Calculated bulk modulus, volume per atom, formation energy and density for crystals that contain lithium

PET-MAD-S 1.6 calculations in UPET supply the bulk modulus, volume per atom, formation energy and density for the 10 crystals that contain lithium of this table.

```
crystal             bulk modulus (GPa)  volume per atom (Å³)  formation energy (eV/atom)  density (g/cm³)
NaLiGa2Te4 (P-42c)               28.61                 31.93                       -0.72              4.4
Rb2LiRhBr6 (P-3m1)               13.19                 29.95                       -1.52              4.2
LiSbTe2 (R-3m)                   30.23                 28.28                       -0.51              5.6
LiScS2 (P-6m2)                   62.58                 20.92                       -1.87              2.3
LiScN2Cl2 (P2_1/c)               42.03                 20.38                       -1.29              2.0
Li4Br3Cl (Pm-3m)                 29.32                 19.54                       -1.89              3.2
SrLiN (P4_2/mmc)                 55.38                 18.03                       -0.65              3.3
LiCdPtSn (F-43m)                 97.95                 17.29                       -0.52             10.4
LiAlAg2 (Pm-3m)                  72.22                 15.63                       -0.17              6.6
LiTa2InN4 (I-4m2)               240.91                 10.62                       -0.79             10.5
```

LiTa2InN4 has the highest bulk modulus in the table (240.91 GPa). The lowest belongs to Rb2LiRhBr6 (13.19 GPa). Where the bulk modulus is higher, the volume per atom is usually smaller. One exception is LiScS2. It has a higher bulk modulus than Li4Br3Cl, 62.58 GPa against 29.32 GPa, but a larger volume per atom, 20.92 Å³ against 19.54 Å³. Crystals that contain nitrogen, 3 in number, average 112.77 GPa in bulk modulus. The remaining ones average 47.73 GPa.